For each of 12 point defects in crystals that contain arsenic, the table gives the distance to the site's neighbours and change in volume per atom as calculated with MACE-MPA-0 in MACE.

| crystal | crystal structure | defect | mean distance to neighbours (Å) | change in volume (%) |
|---|---|---|---|---|
| Ga4SbAs2P | R3m | Ge-doped, cell of 32 atoms | 2.4376 | −1.59 |
| AlInAsP | R3m | S-doped, +3% biaxial strain in the (0001) plane, cell of 28 atoms | 2.6335 | −0.26 |
| NaScAg2As2 | P-62m | Hf-doped, cell of 36 atoms | 3.2188 | −0.21 |
| Ga4As3P | R3m | 25% Zn | 2.4586 | −0.19 |
| RbZn4As3 | P4/mmm | Sn-doped, cell of 32 atoms | 2.7311 | 0.55 |
| Al3B2AsP4 | R3m | Ge-doped, cell of 40 atoms | 2.3255 | 0.67 |
| BaRu2As2 | I4/mmm | Sb-doped, cell of 25 atoms | 2.6076 | 0.99 |
| Al5As4P | R3m | Ge-doped, cell of 40 atoms | 2.4790 | 1.21 |
| Al3Ga2As5 | R3m | In-doped, cell of 30 atoms | 2.6286 | 1.46 |
| PdAs2 | Pa-3 | Sn-doped, cell of 24 atoms | 2.6531 | 1.80 |
| AlIn2AsN2 | Pm | Cd-doped, cell of 24 atoms | 2.4258 | 4.73 |
| Li2MnCoAs2 | P-4m2 | 25% Sn | 2.6850 | 5.01 |

Knowing the distance to the site's neighbours of a crystal in this set says little about its change in volume per atom. The distance to the site's neighbours is largest for Hf-doped NaScAg2As2 (3.2188 Å) and smallest for Ge-doped Al3B2AsP4 (2.3255 Å). For the crystals that contain phosphorus, 5 in all, the mean distance to the site's neighbours comes to 2.4668 Å, against 2.7071 Å for the remaining ones.